**Table of densities of states near the Fermi level for crystals that contain hafnium**

We calculated the densities of states near the Fermi level of 13 crystals that contain hafnium. The method was r2SCAN, and the program was GPAW 26.7.0. The atomic positions and cells had been relaxed with PBEsol before these runs. The calculations do not give the mean atomic mass. We obtain it from the formula.

```
crystal    structure  mean atomic mass (u)  DOS within 0.2 eV of the Fermi level (states/eV per atom)
Li2HfMoO4      P-6m2                 44.04                                                       0.62
HfTiSi4         F222                 56.45                                                       0.31
HfCrSiC          R3m                 67.65                                                       0.54
Hf2TiMoC4       C2/m                 68.61                                                       0.33
HfCo2Si2      I4/mmm                 70.51                                                       0.41
HfMoS3        P2_1/m                 74.12                                                       0.26
ZrHfN2          Pmmn                 74.43                                                       0.25
Hf2MoN3        P-3m1                 82.49                                                       0.44
Zr3Hf          P-6m2                113.04                                                       0.80
HfSn           P2_13                148.60                                                       0.78
HfTiCuBi3       Pmm2                152.81                                                       0.66
Hf8Cr         I4/mmm                164.44                                                       1.42
HfOs       CsCl type                184.36                                                       0.13
```

No clear pattern connects the density of states near the Fermi level with the mean atomic mass in this table. Of all crystals here, Hf8Cr has the highest density of states near the Fermi level. Its value is 1.42 states/eV per atom. The lowest density of states near the Fermi level belongs to HfOs, with 0.13 states/eV per atom.